Calculated outward shift of the neighbours, maximum shift of a host atom and gap between filled and empty levels of point defects in crystals that contain selenium

For 9 point defects in crystals that contain selenium, the table gives the outward shift of the neighbours, maximum shift of a host atom and gap between filled and empty levels, all calculated in the unnamed plane-wave code at the r2SCAN+rVV10 level.

```
crystal	crystal structure	defect	mean outward shift of neighbours (Å)	max. shift of a host atom (Å)	gap between filled and empty levels (eV)
Mo2TeSeS2	P3m1	Se vacancy (site 2 of 2), cell of 35 atoms	-0.02	0.06	0.00
LiAsSe2	C2/m	Se-on-As antisite, cell of 32 atoms	0.06	0.17	0.00
GeBi3SbSe7	P3m1	Ge-on-Se antisite (site 7 of 7), cell of 36 atoms	-0.12	0.15	0.05
GeSnTeSe	Pm	Te-on-Sn antisite (next to 2 Se and 1 Te), cell of 32 atoms	0.14	0.43	0.13
WMoSe4	P-6m2	Se vacancy (next to 3 Mo), cell of 23 atoms	-0.04	0.05	0.29
Zn3Hg2Se5	R3m	Se vacancy (site 2 of 5), cell of 29 atoms	-0.44	0.70	0.57
In4TeSeS2	P3m1	Te vacancy, cell of 31 atoms	-0.33	0.35	0.64
GeSe	Pnma	Se vacancy, cell of 31 atoms	-0.45	0.50	0.75
Ga2Se3	I4_1md	Se vacancy (3-fold site), cell of 39 atoms	0.05	1.09	1.86
```

The Se vacancy in Ga2Se3 comes out on top for maximum shift of a host atom with 1.09 Å, while the Se vacancy in WMoSe4 sits at the bottom with 0.05 Å. There is a general tendency here: the gap between filled and empty levels is mostly larger where the maximum shift of a host atom is larger. The Se-on-As antisite in LiAsSe2 doesn't follow this tendency: its maximum shift of a host atom is larger than that of the Se vacancy in WMoSe4 (0.17 Å against 0.05 Å), yet its gap between filled and empty levels is smaller (0.00 eV against 0.29 eV).